The 6 crystals of space group P6_3/mmc considered here were each calculated with PBEsol, using FLEUR MaX-R8.1, and their density of states near the Fermi level and maximum atomic spin moment are collected in the table. All structures were first relaxed using r2SCAN, and the present calculations were performed on these relaxed structures.

| crystal | DOS within 0.2 eV of the Fermi level (states/eV per atom) | max. spin moment of an atom (μB) |
|---|---|---|
| InCo2 | 2.012 | 1.63 |
| RbFeCl3 | 1.118 | 3.51 |
| CoCu3 | 1.186 | 1.42 |
| CoNi3 | 1.535 | 1.80 |
| Mn3Ge | 1.184 | 2.89 |
| CoPd3 | 1.418 | 2.14 |

Among the crystals in the table, InCo2 has the highest density of states near the Fermi level, at 2.012 states/eV per atom, and RbFeCl3 has the lowest density of states near the Fermi level, at 1.118 states/eV per atom. In the majority of cases, the crystals of larger maximum atomic spin moment are those of lower density of states near the Fermi level. One departure from the trend concerns CoNi3 and CoCu3. With 1.80 μB against 1.42 μB, CoNi3 has the larger maximum atomic spin moment, but its density of states near the Fermi level (1.535 states/eV per atom) is higher than that of CoCu3 (1.186 states/eV per atom).